### Crystals that contain chromium and their calculated net spin moment per atom and degree of spin polarisation near the Fermi level

The following table covers 14 crystals that contain chromium. Their net spin moment per atom and degree of spin polarisation near the Fermi level are not measured values but results of WC calculations that I carried out with SIESTA. All structures had first been relaxed using PBEsol.

```
crystal,structure,net moment per atom (μB),degree of spin polarisation (%)
CrSb,NiAs type,1.37,26
CrN,rock salt,1.08,66
CrPtTe2,P-3m1,0.82,4
Cr2NiS4,C2/m,0.62,42
LaCrAsO,P4/nmm,0.60,36
CrNiSe2,P-3m1,0.56,53
ZrTiCr2N4,P2/m,0.51,68
HfTiCr2N4,P2/m,0.51,70
Sr2CrCoO6,P4/mmm,0.32,31
Ti2CrC2N,I4mm,0.26,29
Ba2VCrS6,P-3m1,0.26,53
Sr2CrWO6,Fm-3m,0.20,100
Ta4CrC5,R-3m,0.18,10
Mg2CrB6,P6/mmm,0.15,52
```

Sr2CrWO6 has the highest degree of spin polarisation near the Fermi level in the table, at 100 %, while CrPtTe2 has the lowest, at 4 %. No clear trend links the net spin moments per atom in the table to the degrees of spin polarisation near the Fermi level.